## Substitution energy, change in volume per atom and density of states near the Fermi level of point defects in crystals that contain ruthenium

The substitution energy, change in volume per atom and density of states near the Fermi level of 11 point defects in crystals that contain ruthenium were calculated with PBEsol, using the unnamed plane-wave code, and are collected in the table.

```
crystal    crystal structure                                                               defect  substitution energy (eV)  change in volume (%)  DOS within 0.4 eV of the Fermi level (states/eV per atom)
MnRu2Sb              Heusler                                           Sc-doped, cell of 32 atoms                     -2.19                  0.91                                                        0.5
AlRu               CsCl type                                           Au-doped, cell of 32 atoms                      2.61                  1.13                                                        0.8
BaRuO3              P6_3/mmc                                           Zr-doped, cell of 40 atoms                     -6.69                  2.18                                                        0.6
Ru                       hcp                                           Mn-doped, cell of 36 atoms                     -0.01                 -0.55                                                        0.8
Co3Ru2Si5             P4/mmm                                           Ir-doped, cell of 40 atoms                      0.46                  1.38                                                        0.5
Al4CuRu                 I422                                           Ni-doped, cell of 24 atoms                     -0.80                  0.16                                                        0.5
CaRuO3                P6_322                                           In-doped, cell of 30 atoms                      3.86                 -1.49                                                        0.6
RuO2                P4_2/mnm                                            F-doped, cell of 24 atoms                     -0.34                  0.95                                                        0.6
Ru2B3               P6_3/mmc                                           Ag-doped, cell of 40 atoms                      4.16                  1.17                                                        0.2
Al2CuRu               P4/mmm                                           Si-doped, cell of 32 atoms                      0.17                 -0.52                                                        0.3
NbRu3                 P4/mmm  Co-doped, −1.6% biaxial strain in the (001) plane, cell of 32 atoms                     -0.07                 -0.46                                                        1.1
```

With 2.18 %, Zr-doped BaRuO3 shows the largest change in volume per atom of the crystals listed, whereas In-doped CaRuO3 shows the smallest change in volume per atom, -1.49 %. The table reveals no consistent connection between density of states near the Fermi level and change in volume per atom.

Defect energies are for neutral defects, with atoms exchanged against the pure elements.